# Ionisation energy, surface energy, band gap and electron affinity computed for a set of films that contain oxygen

We calculated ionisation energy, surface energy, band gap and electron affinity for 9 films that contain oxygen. All values come from PBEsol calculations carried out in VASP.

| crystal | crystal structure | film | ionisation energy (eV) | surface energy (J/m²) | band gap (eV) | electron affinity (eV) |
|---|---|---|---|---|---|---|
| TiO2(010) | Pbcn | 5.5 Å | 7.40 | 0.97 | 2.76 | 4.64 |
| LaVO4(110) | I4_1/amd | 10.5 Å | 7.20 | 0.67 | 2.90 | 4.31 |
| V2O5(010) | Pmmn | 11.6 Å | 6.66 | 0.68 | 1.20 | 5.46 |
| Y2O3(0001) | P-3m1 | 5.9 Å | 6.41 | 0.87 | 3.90 | 2.51 |
| AlAgO2(10-10) | P6_3/mmc | 5.0 Å | 5.17 | 0.94 | 1.22 | 3.94 |
| La2SO6(001) | C2/c | 7.9 Å | 4.96 | 0.77 | 3.97 | 0.99 |
| LaSO(110) | Cmce | 5.4 Å | 3.99 | 0.96 | 2.11 | 1.88 |
| BaCuO2(001) | Cmcm | 4.0 Å | 3.93 | 0.67 | 0.47 | 3.45 |
| Gd2SeO2(101) | I4/mmm | 10.9 Å | 3.22 | 0.91 | 1.52 | 1.70 |

In most pairs of crystals, the one with the larger electron affinity also has the higher ionisation energy. The comparison of BaCuO2(001) with La2SO6(001) runs against the tendency: the electron affinity of BaCuO2(001) is larger (3.45 eV against 0.99 eV), whereas its ionisation energy is lower (3.93 eV against 4.96 eV). Among these crystals, V2O5(010) has the largest electron affinity, 5.46 eV, and La2SO6(001) has the smallest, 0.99 eV.